### Crystals of two elements: density, mean nearest-neighbour distance, minimum optical phonon frequency and effective electron mass

With PBE in Quantum ESPRESSO, we calculate the density, mean nearest-neighbour distance, minimum optical phonon frequency and effective electron mass of 6 crystals of two elements and list them below.

| crystal | structure | density (g/cm³) | mean nearest-neighbour distance (Å) | min. optical phonon at Γ (cm⁻¹) | electron mass (mₑ) |
|---|---|---|---|---|---|
| Ge3N4 | P6_3/m | 5.108 | 1.85 | 105 | 0.2 |
| SrF2 | Pnma | 4.529 | 2.48 | 51 | 0.5 |
| WN2 | Fd-3m | 4.495 | 1.85 | 79 | 0.2 |
| YF3 | ReO3 type | 2.888 | 2.19 | 102 | 0.7 |
| Na2Se | antifluorite | 2.573 | 2.97 | 151 | 0.2 |
| LiC | Immm | 1.340 | 1.73 | 287 | 0.6 |

Of all entries, LiC shows the highest minimum optical phonon frequency (287 cm⁻¹), while SrF2 shows the lowest minimum optical phonon frequency (51 cm⁻¹). The minimum optical phonon frequency and the density mostly move in opposite directions in this table. The tendency fails for Ge3N4 against WN2: the minimum optical phonon frequency of Ge3N4 is higher (105 cm⁻¹ versus 79 cm⁻¹), and still its density is higher (5.108 g/cm³ versus 4.495 g/cm³).

PBE usually gives volumes slightly larger than measured ones, and so densities that are slightly too low.